## Point defects in crystals that contain indium: calculated maximum atomic spin moment, distance to the site's neighbours and change in volume per atom

Using r2SCAN in the unnamed code, we calculate the maximum atomic spin moment, distance to the site's neighbours and change in volume per atom for each of 12 point defects in crystals that contain indium. The table shows the values.

```json
[
  {"crystal": "YInO3", "crystal structure": "R32", "defect": "P-doped, cell of 30 atoms", "max. spin moment of an atom (μB)": 0.48, "mean distance to neighbours (Å)": 2.78, "change in volume (%)": 6.206},
  {"crystal": "InNi3", "crystal structure": "Cu3Au type", "defect": "Au-doped, cell of 32 atoms", "max. spin moment of an atom (μB)": 0.41, "mean distance to neighbours (Å)": 2.70, "change in volume (%)": 1.857},
  {"crystal": "Sc2InN3", "crystal structure": "Immm", "defect": "Ge-doped, cell of 30 atoms", "max. spin moment of an atom (μB)": 0.22, "mean distance to neighbours (Å)": 2.53, "change in volume (%)": 5.817},
  {"crystal": "ScIn3S6", "crystal structure": "R3", "defect": "Ti-doped, cell of 40 atoms", "max. spin moment of an atom (μB)": 0.71, "mean distance to neighbours (Å)": 2.51, "change in volume (%)": -0.929},
  {"crystal": "InCuSe2", "crystal structure": "I-42d", "defect": "W-doped, cell of 40 atoms", "max. spin moment of an atom (μB)": 0.69, "mean distance to neighbours (Å)": 2.44, "change in volume (%)": -0.752},
  {"crystal": "CuInS2", "crystal structure": "I-42d", "defect": "Cr-doped, cell of 40 atoms", "max. spin moment of an atom (μB)": 3.86, "mean distance to neighbours (Å)": 2.44, "change in volume (%)": 1.141},
  {"crystal": "TaInO4", "crystal structure": "P2/c", "defect": "3.12% P", "max. spin moment of an atom (μB)": 0.45, "mean distance to neighbours (Å)": 2.43, "change in volume (%)": 2.485},
  {"crystal": "In2O3", "crystal structure": "R-3c", "defect": "6.25% Au", "max. spin moment of an atom (μB)": 0.89, "mean distance to neighbours (Å)": 2.22, "change in volume (%)": 0.260},
  {"crystal": "InGaZnO4", "crystal structure": "R3m", "defect": "Cr-doped, cell of 28 atoms", "max. spin moment of an atom (μB)": 2.65, "mean distance to neighbours (Å)": 2.05, "change in volume (%)": -2.391},
  {"crystal": "ScAl2InO6", "crystal structure": "R3", "defect": "Ti-doped, cell of 40 atoms", "max. spin moment of an atom (μB)": 0.64, "mean distance to neighbours (Å)": 2.03, "change in volume (%)": 2.007},
  {"crystal": "InBO3", "crystal structure": "R-3c", "defect": "Hg-doped, cell of 40 atoms", "max. spin moment of an atom (μB)": 0.21, "mean distance to neighbours (Å)": 2.01, "change in volume (%)": 4.372},
  {"crystal": "In2Si2O7", "crystal structure": "C2/m", "defect": "C-doped, cell of 44 atoms", "max. spin moment of an atom (μB)": 0.96, "mean distance to neighbours (Å)": 1.80, "change in volume (%)": 1.183}
]
```

Of all entries, P-doped YInO3 shows the largest change in volume per atom (6.206 %) and Cr-doped InGaZnO4 the smallest change in volume per atom (-2.391 %). We see change in volume per atom and maximum atomic spin moment move in opposite directions in most rows: a crystal with a larger change in volume per atom usually has a smaller maximum atomic spin moment. The tendency does not hold for Cr-doped CuInS2 and Ti-doped ScIn3S6. Although Cr-doped CuInS2 has the larger change in volume per atom of the two, 1.141 % against -0.929 %, its maximum atomic spin moment of 3.86 μB is larger than the 0.71 μB of Ti-doped ScIn3S6. Likewise, C-doped In2Si2O7 shows the larger change in volume per atom (1.183 %, compared with -0.752 % for W-doped InCuSe2), while its maximum atomic spin moment is larger: 0.96 μB against 0.69 μB for W-doped InCuSe2.